Gallium vacancies: outward shift of the neighbours, defect formation energy and maximum shift of a host atom

The table lists outward shift of the neighbours, defect formation energy and maximum shift of a host atom for 16 gallium vacancies. All values were calculated with LDA in VASP.

| crystal | crystal structure | defect | mean outward shift of neighbours (Å) | defect formation energy (eV) | max. shift of a host atom (Å) |
|---|---|---|---|---|---|
| AlGa2In2N5 | R3m | Ga vacancy (site 2 of 2), cell of 39 atoms | 0.12 | 5.1 | 0.1 |
| Mg2AlGa3O8 | Imm2 | Ga vacancy (4-fold site), cell of 27 atoms | 0.16 | 10.7 | 0.2 |
| GaP | zinc blende | Ga vacancy, cell of 31 atoms | −0.17 | 4.4 | 0.2 |
| Ga3AlN4 | P3m1 | Ga vacancy (site 2 of 3), cell of 31 atoms | 0.17 | 8.0 | 0.2 |
| GaAlN2 | P3m1 | Ga vacancy, cell of 35 atoms | 0.16 | 8.2 | 0.2 |
| Ga3AsP2 | I-4m2 | Ga vacancy (next to 4 P), cell of 29 atoms | −0.20 | 4.2 | 0.2 |
| AlGa4InN6 | Cm | Ga vacancy (site 4 of 4), cell of 35 atoms | 0.19 | 7.9 | 0.3 |
| Al2Ga3InN6 | Cm | Ga vacancy (site 1 of 3), cell of 35 atoms | 0.25 | 8.0 | 0.3 |
| Ga3SbAsP | P3m1 | Ga vacancy (next to 1 As and 3 Sb), cell of 23 atoms | −0.37 | 1.5 | 0.4 |
| AlGa3Sb4 | R3m | Ga vacancy (site 1 of 3), cell of 31 atoms | −0.30 | 1.9 | 0.4 |
| GaInN2 | P3m1 | Ga vacancy (site 1 of 3), cell of 35 atoms | 0.32 | 7.7 | 0.4 |
| MgGaInO4 | R3m | Ga vacancy, cell of 27 atoms | 0.14 | 9.8 | 0.4 |
| Ga2SbAs | P-4m2 | Ga vacancy (next to 2 As and 2 Sb), cell of 23 atoms | −0.43 | 2.4 | 0.6 |
| AlGaInAs3 | Pmm2 | Ga vacancy, cell of 23 atoms | −0.31 | 3.2 | 0.6 |
| LaGa3Pd | I-4m2 | Ga vacancy (5-fold site), cell of 24 atoms | −0.44 | 1.6 | 0.7 |
| ScZnGaO4 | R3m | Ga vacancy, cell of 27 atoms | 0.21 | 9.0 | 0.8 |

10.7 eV for the Ga vacancy in Mg2AlGa3O8 is the highest defect formation energy listed. The lowest is 1.5 eV, for the Ga vacancy in Ga3SbAsP. Crystals with a larger outward shift of the neighbours mostly have a higher defect formation energy as well. The Ga vacancy in GaInN2 and the Ga vacancy in MgGaInO4 go against this. The Ga vacancy in GaInN2 has the larger outward shift of the neighbours (0.32 Å against 0.14 Å), yet its defect formation energy is lower: 7.7 eV against 9.8 eV. Averaged over the 3 crystals that contain oxygen, the defect formation energy comes to 9.8 eV. Over the others it comes to 4.9 eV. Each defect is neutral, and its energy counts atoms exchanged with the pure elements.